The lattice parameter a and band gap of crystals of space group Pm-3m that contain nitrogen

The values in the table were not taken from experiment but calculated with LAK in VASP: they gave the lattice parameter a and band gap of 6 crystals of space group Pm-3m that contain nitrogen.

```
crystal   a (Å)  band gap (eV)
Sc3InN4  4.5832           1.08
ScIn3N4  4.6685           0.79
Sr3BiN   5.2843           0.42
Ti4CN3   4.2943           0.00
Ti3AlN   4.1507           0.00
TiGa3N4  4.2905           0.00
```

When the crystals were compared by lattice parameter a and by band gap, a larger lattice parameter a was mostly matched by a larger band gap. This did not hold for Sr3BiN and Sc3InN4. Although the lattice parameter a was larger for Sr3BiN (5.2843 Å) than for Sc3InN4 (4.5832 Å), the band gap of Sr3BiN (0.42 eV) was smaller than that of Sc3InN4 (1.08 eV). Taking only the 3 crystals that contain titanium, we obtained a mean band gap of 0.00 eV, compared with 0.76 eV for all others.